Using LAMMPS and EAM, the lattice parameter b and maximum zone-centre phonon frequency without LO shift were calculated for 6 crystals of space group Pmmm that contain gold, as listed in the table below.

\begin{tabular}{lrr}
\hline
crystal & b (Å) & max. phonon at Γ, no LO shift (cm⁻¹) \\
\hline
Ni3Au & 3.5364 & 260.4 \\
Fe2Ni3Au3 & 3.8800 & 224.7 \\
FeCoAuPd & 3.7081 & 229.3 \\
Fe2Co3Au3 & 3.7256 & 228.6 \\
Fe2CoAu & 3.6639 & 244.3 \\
Fe3Ni8Au & 3.6085 & 298.1 \\
\hline
\end{tabular}

A larger lattice parameter b tends to come with a lower maximum zone-centre phonon frequency without LO shift in this table. It does not hold for Fe3Ni8Au and Ni3Au. Here the crystal with the larger lattice parameter b, Fe3Ni8Au (3.6085 Å against 3.5364 Å), is also the one whose maximum zone-centre phonon frequency without LO shift is higher (298.1 cm⁻¹ against 260.4 cm⁻¹). Splitting the table helps here: 3 crystals contain nickel, with a mean maximum zone-centre phonon frequency without LO shift of 261.1 cm⁻¹, against 234.1 cm⁻¹ for the others.